Computed values of densities of states near the Fermi level for crystals that contain titanium

In the following table I have gathered the densities of states near the Fermi level of 11 crystals that contain titanium, which were obtained from SCAN calculations carried out in VASP 6.6.1. The geometries were not relaxed as part of these calculations, but had been relaxed beforehand with LDA. Unlike the other columns, the mean atomic mass was not calculated but taken from the formula of each crystal.

| crystal | structure | mean atomic mass (u) | DOS within 0.2 eV of the Fermi level (states/eV per atom) |
|---|---|---|---|
| Ti3Ir3Si2Ge | P-62m | 94.3 | 0.56 |
| Hf2Ti7 | Amm2 | 76.9 | 0.82 |
| TiTaCo6 | P4/mmm | 72.8 | 0.66 |
| HfTiN2 | P-6m2 | 63.6 | 0.25 |
| TiRu2MoN2 | P4mm | 62.3 | 0.73 |
| Ti3TaSi4 | Pmmm | 54.6 | 0.51 |
| Ti3NbSi4 | Pmmm | 43.6 | 0.51 |
| ZrTiSi4 | Amm2 | 41.9 | 0.21 |
| TiSi | Cmmm | 38.0 | 0.49 |
| TiSi | Pnma | 38.0 | 0.25 |
| Ti2N | I4_1/amd | 36.6 | 0.40 |

- There is a tendency in the table for a higher mean atomic mass to go together with a higher density of states near the Fermi level, even if not every crystal fits it.
- One exception can be seen when comparing HfTiN2 with Ti3NbSi4. Although HfTiN2 has the higher mean atomic mass (63.6 u against 43.6 u), its density of states near the Fermi level of 0.25 states/eV per atom is lower than that of Ti3NbSi4, which is 0.51 states/eV per atom.
- The crystals ZrTiSi4 and Ti2N break the pattern as well, since ZrTiSi4 combines the higher mean atomic mass of the two (41.9 u vs. 36.6 u) with a lower density of states near the Fermi level (0.21 states/eV per atom vs. 0.40 states/eV per atom).
- At 0.82 states/eV per atom, the density of states near the Fermi level of Hf2Ti7 is the highest in the table, whereas ZrTiSi4 has the lowest density of states near the Fermi level, with 0.21 states/eV per atom.